**Calculated effective electron mass and minimum direct gap for crystals of space group P3m1**

This table holds calculated values of the effective electron mass and minimum direct gap for 11 crystals of space group P3m1. The calculations were done in CP2K at the LDA level. We take the crystal structures as relaxed earlier with r2SCAN. Unlike the other columns, the mean atomic mass needs no calculation of the crystal. The formula fixes it.

```
crystal	electron mass (mₑ)	mean atomic mass (u)	minimum direct gap (eV)
ScGa5N6	0.204	39.80	2.01
Mg3CdTeS3	0.181	51.14	0.70
ScIn5N6	0.068	58.59	0.30
Ga5InN6	0.133	45.62	0.82
ScAl5N6	0.970	21.99	2.92
GeC	0.430	42.32	3.56
Al2BP3	0.362	26.28	0.99
Ga5InP6	0.165	54.11	0.74
Al5InN6	0.401	27.81	1.54
AlIn2N3	0.080	49.77	0.39
Al5InP6	0.386	36.30	1.55
```

Among these crystals, ScAl5N6 has the largest effective electron mass, at 0.970 mₑ, and ScIn5N6 the smallest effective electron mass, at 0.068 mₑ. There is a general tendency for the minimum direct gap to be larger in crystals whose effective electron mass is larger.

Not every pair follows this. Although Mg3CdTeS3 has a larger effective electron mass than Ga5InN6 (0.181 mₑ against 0.133 mₑ), its minimum direct gap is smaller (0.70 eV against 0.82 eV). Al5InN6 and ScGa5N6 form a further exception. The effective electron mass of Al5InN6 is larger (0.401 mₑ against 0.204 mₑ for ScGa5N6), while the minimum direct gap of Al5InN6 is smaller, with 1.54 eV against 2.01 eV.